Each row of the table is one of 12 point defects in crystals that contain copper. The columns give the distance to the site's neighbours, change in volume per atom and maximum atomic spin moment. All entries were obtained with r2SCAN in the unnamed code.

```
crystal     crystal structure                                            defect  mean distance to neighbours (Å)  change in volume (%)  max. spin moment of an atom (μB)
CuPN2                   I-42d                                             5% Ge                            2.174                   4.8                              0.12
BaCu2O2              I4_1/amd                         P-doped, cell of 30 atoms                            2.103                   4.2                              0.21
CrCuS2                    R3m                        Sn-doped, cell of 28 atoms                            2.674                   3.2                              2.73
K5CuSb2                  R-3m  25% Pb, +1.2% biaxial strain in the (0001) plane                            2.962                   1.0                              0.17
Mg2GaCuSe4              I-42m                        Cl-doped, cell of 40 atoms                            2.696                   1.0                              0.26
Cu4O3                I4_1/amd                        Zn-doped, cell of 28 atoms                            1.992                   0.7                              0.63
Ga3InCu4O8               P2/m                                          12.5% Pd                            1.997                   0.6                              0.34
GaCuSe2                 I-42d                         W-doped, cell of 32 atoms                            2.433                   0.5                              0.66
Al2CuO4                spinel                        Si-doped, cell of 28 atoms                            1.803                   0.3                              0.57
Ti2FeCuO6                  R3                        Ga-doped, cell of 40 atoms                            2.007                  −0.5                              3.84
Cu2ZnSnSe4              I-42m                        Nb-doped, cell of 40 atoms                            2.491                  −0.6                              0.74
InCuSe2                 I-42d                                            25% Ti                            2.502                  −1.8                              0.80
```

The change in volume per atom and the maximum atomic spin moment tend to move in opposite directions. This holds for most entries. Sn-doped CrCuS2 and Si-doped Al2CuO4 go against this tendency. Sn-doped CrCuS2 has the larger change in volume per atom, 3.2 % against 0.3 %. Yet its maximum atomic spin moment is larger, 2.73 μB against 0.57 μB. No crystal in the table exceeds the maximum atomic spin moment of Ga-doped Ti2FeCuO6, which is 3.84 μB. None falls below that of CuPN2 with 5% Ge, which is 0.12 μB.